Overview of the calculated elastic constant C33, density, linear thermal expansion coefficient at 300 K and Grüneisen parameter of crystals that contain carbon

The table reports elastic constant C33, density, linear thermal expansion coefficient at 300 K and Grüneisen parameter for 14 crystals that contain carbon. These values were not measured but calculated, with PET-OMAD-S in UPET.

```
crystal            C33 (GPa)  density (g/cm³)  linear thermal expansion at 300 K (×10⁻⁶/K)  Grüneisen parameter at 300 K
K2PtC2 (P-3m1)         348.5            4.241                                         23.3                         1.371
CdCN2 (R-3m)           247.5            4.848                                         10.0                         1.136
HfTi2CN2 (I4/mmm)      604.6            8.400                                          6.9                         1.772
CO2 (P4_32_12)         212.4            3.236                                          6.9                         1.060
Hf2TaC3 (P-3m1)        439.2           13.536                                          5.8                         1.696
Ge5C (I-4m2)           136.5            5.555                                          5.8                         0.780
ZrTaCN (P4/mmm)        554.3           10.894                                          5.7                         1.668
Ta2C (CdI2 type)       418.0           15.233                                          5.3                         1.524
TiTa3C4 (P4/mmm)       637.0           12.385                                          5.3                         1.666
ZrCO4 (I4_1/amd)       572.3            4.978                                          4.6                         1.055
TiTaCN (P4/mmm)        636.4           10.358                                          4.1                         1.187
TiSi2C3 (I-4m2)        317.2            3.456                                          2.4                         0.599
TaSiC2 (P-4m2)         318.9            7.948                                          2.3                         0.629
Si7C (P-4m2)           174.5            2.512                                          1.9                         0.324
```

The largest Grüneisen parameter in the table is found for HfTi2CN2 (1.772), and the smallest Grüneisen parameter for Si7C (0.324). Crystals with a higher density tend to have a larger Grüneisen parameter as well. Counter to the trend, Ta2C shows a Grüneisen parameter of 1.524, which is smaller than the 1.772 found for HfTi2CN2, even though Ta2C has the higher density (15.233 g/cm³ against 8.400 g/cm³). Likewise, the density of TaSiC2 is higher than that of K2PtC2 (7.948 g/cm³ compared with 4.241 g/cm³), whereas its Grüneisen parameter is smaller (0.629 against 1.371). Averaged over the 3 crystals that contain silicon, the Grüneisen parameter is 0.517. For the other crystals, the average is 1.356.